### Calculated formation energy, density and lattice parameter a of crystals of space group P-42m that contain tin

The formation energy, density and lattice parameter a of 7 crystals of space group P-42m that contain tin were calculated with MACE-MPA-0 by means of MACE. The values are reported in the table below.

| crystal | formation energy (eV/atom) | density (g/cm³) | a (Å) |
|---|---|---|---|
| Si6SnC | 0.245 | 3.31 | 5.4625 |
| Si14GeSn | 0.043 | 2.82 | 5.5591 |
| Si6GeSn | 0.075 | 3.31 | 5.6381 |
| Si6SnPb | 0.206 | 4.20 | 5.7238 |
| BaSr3Sn4O12 | -2.357 | 6.34 | 5.7879 |
| Ba3SrSn4O12 | -2.333 | 6.71 | 5.8750 |
| CaCdSn6S8 | -0.454 | 3.58 | 6.4174 |

The highest formation energy in the table is found for Si6SnC (0.245 eV/atom), and the lowest formation energy for BaSr3Sn4O12 (-2.357 eV/atom). The lattice parameter a tends to be smaller where the formation energy is higher. An exception is provided by Si6SnPb and Si14GeSn. The formation energy is higher for Si6SnPb, at 0.206 eV/atom compared with 0.043 eV/atom, yet the lattice parameter a of Si6SnPb is larger, at 5.7238 Å compared with 5.5591 Å. When the 4 crystals that contain silicon are taken separately, their formation energies average 0.142 eV/atom. The other crystals average -1.715 eV/atom. It should be kept in mind that these calculations say nothing about whether all of the crystals can be made. Some of them exist only on paper.